## Table of densities of states near the Fermi level for crystals that contain zirconium

For 19 crystals that contain zirconium, we worked out the densities of states near the Fermi level. The method was AM05, and the program was VASP. The table shows the values. The crystal structures were relaxed with r2SCAN before these calculations. Unlike the other columns, the mean atomic mass is not calculated. It is taken from the formula.

\begin{tabular}{lrrr}
\hline
crystal & structure & mean atomic mass (u) & DOS within 0.2 eV of the Fermi level (states/eV per atom) \\
\hline
ZrPdTe2S2 & P2/m & 86.16 & 0.32 \\
ZrTiTa2Si4 & Pmm2 & 76.67 & 0.50 \\
ZrHfN2 & P-3m1 & 74.43 & 0.36 \\
ZrRuSi & P-62m & 73.46 & 0.46 \\
Zr2SiGe3 & C2 & 71.40 & 0.34 \\
ZrNbPb2O6 & P4/mmm & 69.45 & 0.44 \\
ZrNbC & R3m & 65.38 & 0.68 \\
ZrTaNb2N4 & P-6m2 & 64.25 & 0.22 \\
Zr3C2 & P6\_3/mmc & 59.54 & 0.26 \\
ZrTiMo2Si4 & Pmm2 & 55.42 & 0.64 \\
ZrTiNb2Si4 & Pmm2 & 54.66 & 0.51 \\
ZrTi2TaN4 & C2/m & 52.99 & 0.41 \\
ZrHfTi2N4 & C2/m & 52.68 & 0.40 \\
Zr2TiMoN4 & I-4m2 & 47.79 & 0.57 \\
ZrTiS4 & R-3m & 44.56 & 0.45 \\
ZrTiV2Si4 & Pmm2 & 44.16 & 0.60 \\
ZrTiCN & R3m & 41.28 & 0.31 \\
ZrSiS4 & R-3m & 41.26 & 0.48 \\
ZrTi2VC4 & C2/m & 35.74 & 0.30 \\
\hline
\end{tabular}

Looking at the density of states near the Fermi level and the mean atomic mass together, we find no clear relation between them.